**Point defects in crystals that contain gallium: distance to the site's neighbours and change in volume per atom**

For 17 point defects in crystals that contain gallium, the table gives the distance to the site's neighbours and change in volume per atom. The calculations used CHGNet 0.3.0+D3(BJ) as implemented in the chgnet package.

```
crystal      crystal structure                                             defect  mean distance to neighbours (Å)  change in volume (%)
ScAl2GaN4                   Pm                         Si-doped, cell of 32 atoms                             1.78                 -0.48
AlGaB4N6                    Pm                         Ge-doped, cell of 24 atoms                             1.82                  6.63
Al2Ga4As3P3                 Cm                          C-doped, cell of 36 atoms                             2.01                 -2.35
GaN                   wurtzite                                           12.5% Au                             2.16                  3.52
Ga3InO6                     Cm                                           11.1% Pb                             2.16                  4.15
GaAlP2                      Cm  12.5% Ni, +0.8% biaxial strain in the (001) plane                             2.20                 -1.44
Al3GaO6                     R3                         Cd-doped, cell of 40 atoms                             2.23                  2.61
GaBPN                    P-6m2                          S-doped, cell of 36 atoms                             2.30                 -6.22
GaInSe2                 P6_3mc  6.25% P, −1.5% biaxial strain in the (0001) plane                             2.32                 -0.83
GaS                   P6_3/mmc                         As-doped, cell of 32 atoms                             2.38                  2.03
Al2GaAs3                 I-4m2                                            16.7% S                             2.39                 -1.99
Ga8As7P                     Pm                                           6.25% Ge                             2.46                  0.19
Ga3InTe4                  P3m1                                             25% As                             2.50                 -6.30
ZnGa2S4                    I-4                         Cd-doped, cell of 35 atoms                             2.53                  1.40
Ga2TeS                   P-6m2   25% Zn, +1.5% biaxial strain in the (0001) plane                             2.57                 -0.08
Al3GaSb4                   R3m                                           16.7% Zn                             2.62                 -0.72
GaIn3Se4                  P3m1                         Sn-doped, cell of 32 atoms                             2.76                  1.35
```

Sn-doped GaIn3Se4 has the largest distance to the site's neighbours, at 2.76 Å, and Si-doped ScAl2GaN4 the smallest, at 1.78 Å. In this set, the change in volume per atom does not follow the distance to the site's neighbours in any clear way. The mean distance to the site's neighbours is 2.02 Å over the 4 crystals that contain nitrogen and 2.39 Å over the remaining ones. Ga3InTe4 with 25% As and Cd-doped ZnGa2S4 are close in distance to the site's neighbours (2.50 Å, 2.53 Å) but not in change in volume per atom (-6.30 %, 1.40 %).